This entry covers 8 crystals of space group P-3m1 that contain nitrogen. Their lattice parameter a, formation energy and density come from TPSS calculations run in VASP.

```
crystal    a (Å)  formation energy (eV/atom)  density (g/cm³)
CrMoN2    2.7897                     −0.4553             8.01
ZrMoN2    2.9627                     −0.9014             8.02
TaNb2CN2  3.1331                     −0.9073            10.27
Hf2SiN4   3.5189                     −0.9695             7.82
Li6Br3N   3.7833                     −1.1510             2.99
Li6NCl3   3.6353                     −1.2883             1.88
Zr2TiN3   3.1761                     −1.8030             6.69
Hf2SN2    3.5811                     −1.8112             9.71
```

Crystals with a larger lattice parameter a mostly have a lower formation energy. Li6Br3N and Zr2TiN3 go against this: Li6Br3N has a lattice parameter a of 3.7833 Å and Zr2TiN3 one of 3.1761 Å, but the formation energy is −1.1510 eV/atom for Li6Br3N and −1.8030 eV/atom for Zr2TiN3, so that of Li6Br3N is higher. The highest formation energy belongs to CrMoN2, and the lowest to Hf2SN2.